**Point defects in crystals that contain arsenic: change in volume per atom and distance to the site's neighbours**

For 19 point defects in crystals that contain arsenic, the change in volume per atom and distance to the site's neighbours were calculated with PBE, using the unnamed code. The results are given in the following table.

| crystal | crystal structure | defect | change in volume (%) | mean distance to neighbours (Å) |
|---|---|---|---|---|
| In4SbAs2P | Amm2 | 25% Sn | 2.56 | 2.80 |
| Al5Sb2As2P | Cm | Te-doped, cell of 30 atoms | 0.05 | 2.75 |
| Ga7Sb6As | R3m | 5.56% Se | -0.05 | 2.66 |
| Ba3BAsO3 | P6_3/mmc | 16.7% F | 0.80 | 1.51 |
| Ti4Co4SbAs3 | P-43m | Ta-doped, cell of 24 atoms | 0.72 | 2.47 |
| K2GeAs2 | Ibam | Sn-doped, cell of 30 atoms | 2.13 | 2.71 |
| In7Sb3As4 | C2 | Sn-doped, cell of 28 atoms | 0.90 | 2.76 |
| In6Sb2As3P | P3m1 | 4.17% Hg | -0.22 | 2.95 |
| In3SbAs2 | Pm | Ge-doped, cell of 24 atoms | -1.75 | 2.67 |
| Mg3SbAs | Pmm2 | Na-doped, cell of 30 atoms | 0.20 | 3.07 |
| Al3AsP2 | P3m1 | Te-doped, cell of 24 atoms | 1.45 | 2.70 |
| MnCuAs | Pnma | Zn-doped, cell of 24 atoms | 1.46 | 2.80 |
| Al4Ga4Sb5As3 | Cm | Te-doped, cell of 32 atoms | 0.62 | 2.78 |
| SrPtAs | P6_3/mmc | Ge-doped, cell of 24 atoms | -0.07 | 2.43 |
| Al2In5AsP6 | Imm2 | 10% Sn | 1.03 | 2.61 |
| Ta2AsP | Imm2 | Sn-doped, cell of 36 atoms | 1.59 | 2.72 |
| In3AsP2 | P3m1 | Sb-doped, cell of 24 atoms | 3.03 | 2.79 |
| Ga5In2As2P5 | R3m | 16.7% Se | 1.07 | 2.59 |
| Al2SbAs | Cm | S-doped, cell of 24 atoms | -0.08 | 2.55 |

Ordering the crystals by change in volume per atom did not bring their distance to the site's neighbours into any evident pattern.